Densities of states at the Fermi level for crystals that contain titanium

We calculated the densities of states at the Fermi level of 10 crystals that contain titanium at the PBEsol level with FLEUR. The values are listed in the table below. Structural relaxation had been carried out with PBE before the present calculations. Unlike the other columns, the mean atomic mass is obtained from the formula alone and not from the calculations.

| crystal | structure | mean atomic mass (u) | DOS at the Fermi level (states/eV per atom) |
|---|---|---|---|
| TiNbMo2 | Heusler | 83.17 | 1.197 |
| TiMo | R-3m | 71.91 | 1.304 |
| TiGe2 | Immm | 64.38 | 0.602 |
| Zr3TiAl3Ga | Pm | 59.03 | 0.758 |
| Ba2TiNbO6 | P4/mmm | 51.14 | 0.209 |
| TiVSi2 | Cmmm | 38.74 | 0.654 |
| TiSi2 | Immm | 34.68 | 0.466 |
| TiSi2 | Fddd | 34.68 | 0.385 |
| TiAl2 | I4/mmm | 33.94 | 0.501 |
| ZrTiH4 | C2/m | 23.85 | 0.310 |

The density of states at the Fermi level ranges from 0.209 states/eV per atom for Ba2TiNbO6 to 1.304 states/eV per atom for TiMo. On the whole, the density of states at the Fermi level tends to be higher where the mean atomic mass is higher. A comparison of Ba2TiNbO6 and TiAl2 runs against this tendency. Ba2TiNbO6 has the higher mean atomic mass of the two (51.14 u against 33.94 u), while its density of states at the Fermi level (0.209 states/eV per atom) is lower than that of TiAl2 (0.501 states/eV per atom).